A table of volume per atom and formation energy for crystals that contain carbon

Here we have calculated the volume per atom and formation energy for 8 crystals that contain carbon, using PBE as the method and VASP as the program, and collected the results in a table. We should keep in mind that the mean atomic mass is fixed by the formula and is therefore not a calculated result.

| crystal | structure | volume per atom (Å³) | mean atomic mass (u) | formation energy (eV/atom) |
|---|---|---|---|---|
| Ta2Nb4C3 | P-3m1 | 14.1 | 86 | -0.586 |
| Ho5Mn2B2C5 | Cmmm | 14.0 | 73 | -0.210 |
| Al6As2C3 | R-3m | 15.3 | 32 | -0.048 |
| Ta7Co6C8 | P6/m | 11.2 | 82 | 0.036 |
| Ni6Sn2C | P-62m | 12.6 | 67 | 0.038 |
| VAuMoC2 | Pnnm | 11.6 | 74 | 0.425 |
| Pb5C3 | Pmm2 | 23.8 | 134 | 1.269 |
| PbC3 | P-4m2 | 12.3 | 61 | 1.597 |

Reading down the column, we find that the formation energy is highest for PbC3, at 1.597 eV/atom, and lowest for Ta2Nb4C3, at -0.586 eV/atom. If we compare the formation energy with the volume per atom, no clear pattern appears in these data.